# Films that contain sulfur: ionisation energy, band gap and electron affinity

For 11 films that contain sulfur we list here the ionisation energy, band gap and electron affinity, which were obtained from calculations with PBE, carried out in CP2K 2026.2. The crystal structures used here had been relaxed beforehand with PBEsol.

| crystal | crystal structure | film | ionisation energy (eV) | band gap (eV) | electron affinity (eV) |
|---|---|---|---|---|---|
| BaCSNCl(010) | P2_1/m | 6.9 Å | 5.4 | 3.779 | 1.62 |
| Mg5Se2S3(010) | Cm | 6.1 Å | 5.9 | 2.809 | 3.13 |
| NaInS2(11-20) | R-3m | 3.8 Å | 5.9 | 2.623 | 3.29 |
| Cd5Te2SeS2(11-20) | R3m | 4.3 Å | 5.4 | 2.124 | 3.33 |
| Cd5Se2S3(11-20) | R3m | 6.3 Å | 5.8 | 1.730 | 4.04 |
| Pb3TeSeS(11-20) | P3m1 | 4.3 Å | 4.8 | 1.535 | 3.25 |
| Hg5Te2Se2S(11-20) | R3m | 4.4 Å | 5.1 | 1.444 | 3.69 |
| AgBiS2(11-20) | R-3m | 8.0 Å | 4.7 | 0.817 | 3.84 |
| PdS2(010) | Pbca | 5.6 Å | 5.5 | 0.675 | 4.85 |
| ZrTiS4(010) | P2_1/m | 5.5 Å | 6.2 | 0.519 | 5.67 |
| CrCdTeS(11-20) | P3m1 | 7.6 Å | 4.6 | 0.245 | 4.32 |

The largest band gap in the table belongs to BaCSNCl(010) and the smallest to CrCdTeS(11-20), the two values being 3.779 eV and 0.245 eV. The band gap and the electron affinity tend to run in opposite directions: where the band gap is larger, the electron affinity is mostly smaller. Compare Cd5Te2SeS2(11-20) and Pb3TeSeS(11-20). Although the band gap of Cd5Te2SeS2(11-20) is larger (2.124 eV against 1.535 eV), its electron affinity (3.33 eV) is larger than the 3.25 eV of Pb3TeSeS(11-20).